**Data for crystals that contain indium: maximum zone-centre phonon frequency without LO shift, volume per atom and density**

This table contains calculated maximum zone-centre phonon frequency without LO shift, volume per atom and density for 9 crystals that contain indium. Method: LDA. Code: CP2K 2026.2. The column of mean atomic mass is obtained directly from the composition.

```
crystal     structure  max. phonon at Γ, no LO shift (cm⁻¹)  volume per atom (Å³)  mean atomic mass (u)  density (g/cm³)
In3Br2Cl        P-6m2                                 154.2                  30.8                  90.0              4.8
In2Ge2Te5       P-3m1                                 189.4                  28.0                 112.5              6.7
InSe           I4/mcm                                 236.2                  25.7                  96.9              6.3
Ti2InAg          P4mm                                 270.1                  17.2                  79.6              7.7
GaInTe2         P-6m2                                 279.7                  31.8                 109.9              5.7
AlInSbP          Pmm2                                 372.5                  26.3                  73.6              4.6
Al2In2BiP3         Pm                                 374.9                  24.8                  73.2              4.9
Al2GaInP4       P-4m2                                 460.3                  21.1                  45.3              3.6
In3BN4          P-43m                                 697.1                  12.2                  51.4              7.0
```

The maximum zone-centre phonon frequency without LO shift ranges from 154.2 cm⁻¹ for In3Br2Cl to 697.1 cm⁻¹ for In3BN4. A higher mean atomic mass mostly goes with a lower maximum zone-centre phonon frequency without LO shift in these crystals. The trend does not hold for GaInTe2 relative to In3Br2Cl: mean atomic mass 109.9 u against 90.0 u, maximum zone-centre phonon frequency without LO shift 279.7 cm⁻¹ against 154.2 cm⁻¹. The crystal with the higher mean atomic mass thus has the higher maximum zone-centre phonon frequency without LO shift.